The table below lists the mean nearest-neighbour distance and surface energy of 15 films that contain cadmium, all calculated with PET-MAD-S 1.6 in UPET.

```
crystal             crystal structure    film  mean nearest-neighbour distance (Å)  surface energy (J/m²)
ThCd2(11-20)                   P6/mmm  12.6 Å                                 3.06                  1.141
MgCd3O4(010)                     Amm2  12.9 Å                                 2.05                  0.905
CdAg(110)                   CsCl type   9.4 Å                                 2.90                  0.790
Cd2TeSe(110)                   Pmn2_1   8.0 Å                                 2.60                  0.529
Zn4CdS5(11-20)                    R3m   5.8 Å                                 2.29                  0.528
MgZn2CdS4(11-20)                 P3m1   3.9 Å                                 2.29                  0.421
CdPb2S3(100)                     Immm   8.0 Å                                 2.57                  0.411
CdSe(110)                   rock salt   4.0 Å                                 2.59                  0.390
MgCd2HgSe4(010)                    Cm   8.6 Å                                 2.57                  0.361
CdS(10-10)                     P6_3mc   3.6 Å                                 2.45                  0.355
Mg2Cd2TeSe3(11-20)               P3m1   4.4 Å                                 2.56                  0.315
Cd2PI(11-20)                      R3m   4.3 Å                                 2.55                  0.239
HgCdTe2(11-20)                   P3m1   9.2 Å                                 2.79                  0.206
CdHg4Se5(100)                   I-4m2   4.4 Å                                 2.59                  0.205
CdHgTeSe(11-20)                  P3m1  11.4 Å                                 2.68                  0.202
```

Reading down the surface energy column, ThCd2(11-20) has the highest value at 1.141 J/m², and CdHgTeSe(11-20) has the lowest at 0.202 J/m². There is no obvious tendency linking mean nearest-neighbour distance and surface energy among these crystals. Among the crystals, 4 contain mercury. Their surface energy averages 0.243 J/m², and that of the other crystals averages 0.548 J/m².